## Maximum atomic spin moment and maximum gap near the Fermi level of germanium-doped crystals

The table lists maximum atomic spin moment and maximum gap near the Fermi level for 10 germanium-doped crystals. All values were calculated with LDA in VASP 6.6.1.

\begin{tabular}{lrrrr}
\hline
crystal & crystal structure & defect & max. spin moment of an atom (μB) & max. gap near the Fermi level (eV) \\
\hline
Mg3P2 & Ia-3 & Ge-doped, cell of 40 atoms & 0.207 & 0.9 \\
GaAlN2 & P-4m2 & Ge-doped, cell of 32 atoms & 0.267 & 1.1 \\
ZnAlInS4 & I-4 & Ge-doped, cell of 35 atoms & 0.170 & 1.5 \\
BN & – & Ge-doped, sheet, cell of 32 atoms & 0.294 & 2.9 \\
Mg2NbAlO6 & R3 & Ge-doped, cell of 40 atoms & 0.183 & 3.5 \\
Al3GaO6 & R3 & Ge-doped, cell of 40 atoms & 0.309 & 3.5 \\
CsAlO2 & Fd-3m & Ge-doped, cell of 32 atoms & 0.172 & 3.7 \\
ScAlO3 & R3c & Ge-doped, cell of 40 atoms & 0.310 & 3.7 \\
LiAsO3 & R-3 & Ge-doped, cell of 40 atoms & 0.079 & 3.8 \\
CsZnBP2O8 & P-1 & Ge-doped, cell of 26 atoms & 0.198 & 4.8 \\
\hline
\end{tabular}

Ge-doped ScAlO3 has the largest maximum atomic spin moment in the table, at 0.310 μB. Ge-doped LiAsO3 has the smallest, at 0.079 μB. No clear pattern links the maximum atomic spin moment to the maximum gap near the Fermi level in this set. Ge-doped ZnAlInS4 and Ge-doped CsAlO2 have nearly the same maximum atomic spin moment, 0.170 μB and 0.172 μB. Their maximum gap near the Fermi level differs clearly: 1.5 eV against 3.7 eV.